**Computed lattice parameter c and Young's modulus for a set of crystals of space group I-4**

Listed below are the lattice parameter c and Young's modulus of 11 crystals of space group I-4, each of them calculated at the HSE06 level with VASP 6.6.1.

```
crystal       c (Å)  Young's modulus (GPa)
Al2CuAuSe4   11.123                     65
Mg2SiPbP4    11.061                     82
Ga4Si2SeS    11.384                     98
Cd2SiGeP4    10.651                    107
AlCdAgHgTe4  12.621                     43
Al2CuAgTe4   12.095                     56
GaInCdSiAs4  11.333                     94
Cd4TeSeS2    12.210                     46
CaMgInAgSe4  11.832                     30
Mg2SiSnAs4   11.333                     75
Ga2CuAgSe4   11.148                     65
```

On the whole, crystals with a higher Young's modulus tend to have a smaller lattice parameter c, although the tendency is not without exceptions. An exception can be seen in Ga4Si2SeS compared with Al2CuAuSe4, since Ga4Si2SeS has a higher Young's modulus (98 GPa as opposed to 65 GPa) but a larger lattice parameter c (11.384 Å as opposed to 11.123 Å).